## Crystals that contain aluminium and their elastic constant C44, elastic constant C33 and elastic constant C13

For 11 crystals that contain aluminium, the elastic constant C44, elastic constant C33 and elastic constant C13 were obtained from r2SCAN+rVV10 calculations carried out with the unnamed plane-wave code, and the results are collected in the following table.

```
crystal             C44 (GPa)  C33 (GPa)  C13 (GPa)
Al4Se3S (P3m1)              8       34.4       9.40
AlN (P-6m2)                38       36.5      32.03
Al2S3 (R-3c)               54      200.6      58.77
GaAlP2 (P-4m2)             69      140.5      66.12
Al2O3 (R-3)               104      371.7      79.66
TiAl (P4/mmm)             127      186.9      89.02
GaAlN2 (P3m1)             106      407.5     101.28
YScAl2O6 (R3)              90      270.8     118.39
SrHfAl2O6 (P4/mmm)        162      408.0     119.81
HfAl2PbO6 (P4/mmm)        151      371.4     129.79
GaAlN2 (P-4m2)            175      293.7     160.63
```

As a rule, those crystals whose elastic constant C44 is higher also have an elastic constant C13 that is higher. Not every crystal fits. TiAl has a higher elastic constant C44 than YScAl2O6 (127 GPa against 90 GPa), but a lower elastic constant C13 (89.02 GPa against 118.39 GPa). Of all the entries, GaAlN2 (P-4m2) shows the highest elastic constant C44 (175 GPa) and Al4Se3S the lowest (8 GPa).